Each of the 19 crystals of three elements in the table has its density, formation energy and mean nearest-neighbour distance listed, as calculated with vdW-DF-cx in SIESTA 5.4.2.

| crystal | structure | density (g/cm³) | formation energy (eV/atom) | mean nearest-neighbour distance (Å) |
|---|---|---|---|---|
| CoAgAs4 | P2_1/c | 7.199 | 0.006 | 2.388 |
| AlCoNi | P3m1 | 6.921 | -0.140 | 2.465 |
| GaCuSe2 | R-3m | 5.176 | -0.164 | 2.369 |
| Ga5Sb3As2 | R3m | 5.277 | -0.173 | 2.562 |
| InGeTe3 | P-31m | 6.021 | -0.182 | 2.663 |
| GeBi2Te4 | R-3m | 7.306 | -0.206 | 3.054 |
| InSiTe3 | P-31m | 5.686 | -0.215 | 2.594 |
| GeSnSe4 | P2/m | 5.594 | -0.273 | 2.659 |
| HfRu3N4 | C2/m | 10.882 | -0.372 | 2.112 |
| PbSnS2 | P4mm | 6.453 | -0.537 | 2.807 |
| WMoN2 | Pmm2 | 12.602 | -0.646 | 2.170 |
| GaIn3S6 | R3 | 4.665 | -0.682 | 2.517 |
| AgAsBr4 | C2/m | 4.968 | -0.694 | 2.712 |
| TaNbC2 | P4/mmm | 11.120 | -0.723 | 2.229 |
| ZnCu3O4 | Pmm2 | 6.188 | -0.752 | 1.983 |
| ZnCd3O4 | Pmm2 | 6.652 | -1.194 | 2.139 |
| LaAgO3 | cubic perovskite | 7.271 | -1.729 | 2.202 |
| Sc5InN6 | C2/m | 5.080 | -1.988 | 2.226 |
| W2MoO9 | Cmmm | 5.546 | -2.126 | 1.909 |

Knowing the mean nearest-neighbour distance of a crystal in this table tells little about its density.